7 crystals of space group R3m, volume per atom, minimum optical phonon frequency and birefringence. All values calculated with PBEsol in VASP 6.6.1.

| crystal | volume per atom (Å³) | min. optical phonon at Γ (cm⁻¹) | birefringence, extraordinary less ordinary index |
|---|---|---|---|
| CsKNb2O6 | 13.8 | 142 | -0.146 |
| KLaBrN | 24.7 | 71 | -0.317 |
| AlGaO3 | 9.6 | 176 | -0.096 |
| Ca2TeSe | 38.5 | 26 | -0.001 |
| Mg2SeS | 24.3 | 65 | -0.005 |
| LiCNO | 10.7 | 89 | 0.332 |
| YScN2 | 16.0 | 112 | -0.023 |

Volume per atom and minimum optical phonon frequency tend to move in opposite directions: where volume per atom is larger, minimum optical phonon frequency is mostly lower. Compare CsKNb2O6 and LiCNO: volume per atom 13.8 Å³ against 10.7 Å³, minimum optical phonon frequency 142 cm⁻¹ against 89 cm⁻¹. Here the larger volume per atom comes with a minimum optical phonon frequency that is higher.

Minimum optical phonon frequency: maximum 176 cm⁻¹ (AlGaO3), minimum 26 cm⁻¹ (Ca2TeSe). Of the crystals listed, 3 contain oxygen. Their mean minimum optical phonon frequency is 136 cm⁻¹, against 68 cm⁻¹ for the others.